## Mean nearest-neighbour distance and surface energy across films that contain niobium

This table lists the mean nearest-neighbour distance and surface energy of 16 films that contain niobium. We calculate all values with PET-OMat-S in UPET.

| crystal | crystal structure | film | mean nearest-neighbour distance (Å) | surface energy (J/m²) |
|---|---|---|---|---|
| NbW3C4(100) | Imm2 | 7.4 Å | 2.12 | 3.345 |
| TaNb2(001) | Fmmm | 21.1 Å | 2.82 | 1.922 |
| NbZn3(111) | Cu3Au type | 9.1 Å | 2.68 | 1.697 |
| Zr2NbN3(10-10) | P-3m1 | 11.1 Å | 2.16 | 2.155 |
| TaNbRu2(110) | P4/mmm | 8.7 Å | 2.65 | 2.311 |
| TaNbN2(010) | Pmc2_1 | 11.5 Å | 2.04 | 0.964 |
| Nb2W(001) | I4/mmm | 14.6 Å | 2.77 | 2.283 |
| TaNbAl6(010) | C2/m | 3.9 Å | 2.65 | 1.835 |
| TaNb2N3(11-20) | P-6m2 | 8.8 Å | 2.15 | 2.705 |
| NbVC(11-20) | P3m1 | 4.5 Å | 2.02 | 2.867 |
| Ta2NbC3(010) | Immm | 4.5 Å | 2.17 | 1.421 |
| NbWSi2C4(11-20) | P3m1 | 6.3 Å | 1.90 | 1.850 |
| NbAs(100) | I4_1md | 3.4 Å | 2.54 | 1.701 |
| LiNbO3(0001) | R-3 | 18.9 Å | 1.95 | 0.227 |
| Nb7Ru(100) | I4/mmm | 9.1 Å | 2.74 | 2.189 |
| TaNb3(110) | Fm-3m | 11.7 Å | 2.79 | 2.037 |

In these data, the mean nearest-neighbour distance does not follow the surface energy in any clear way. The table's highest surface energy belongs to NbW3C4(100) (3.345 J/m²), its lowest to LiNbO3(0001) (0.227 J/m²).